For 8 crystals that contain calcium, the linear thermal expansion coefficient at 300 K and Debye temperature were calculated with PET-OMAD-S, using UPET 0.3.1, and are given in the following table.

| crystal | linear thermal expansion at 300 K (×10⁻⁶/K) | elastic Debye temperature (K) |
|---|---|---|
| Ca2NCl (R-3m) | 16.2 | 467.59 |
| SrCa3Br2N2 (Pm) | 16.9 | 360.77 |
| Ca5Se4S (Immm) | 15.5 | 342.89 |
| SrCaBrN (P2/m) | 18.1 | 331.98 |
| Ca6AsP2I3 (C2/m) | 22.8 | 255.39 |
| CaAgTeF (P4/nmm) | 24.3 | 237.96 |
| Ca2MgCd3Sb4 (Cm) | 17.2 | 216.81 |
| Ca3Tl2Cd (P-3m1) | 22.2 | 199.23 |

- A larger linear thermal expansion coefficient at 300 K goes, as a rule, with a lower Debye temperature.
- The tendency does not hold for Ca6AsP2I3 and Ca2MgCd3Sb4. With a linear thermal expansion coefficient at 300 K of 22.8 ×10⁻⁶/K, Ca6AsP2I3 exceeds Ca2MgCd3Sb4 (17.2 ×10⁻⁶/K), but the Debye temperature of Ca6AsP2I3, 255.39 K, is higher than that of Ca2MgCd3Sb4, 216.81 K.
- The tendency is also violated by CaAgTeF relative to Ca3Tl2Cd. With 24.3 ×10⁻⁶/K, the linear thermal expansion coefficient at 300 K of CaAgTeF is larger than the 22.2 ×10⁻⁶/K of Ca3Tl2Cd, whereas the Debye temperature of CaAgTeF is higher, at 237.96 K against 199.23 K.
- A mean Debye temperature of 386.78 K is found for the 3 crystals that contain nitrogen, and one of 250.46 K for the rest.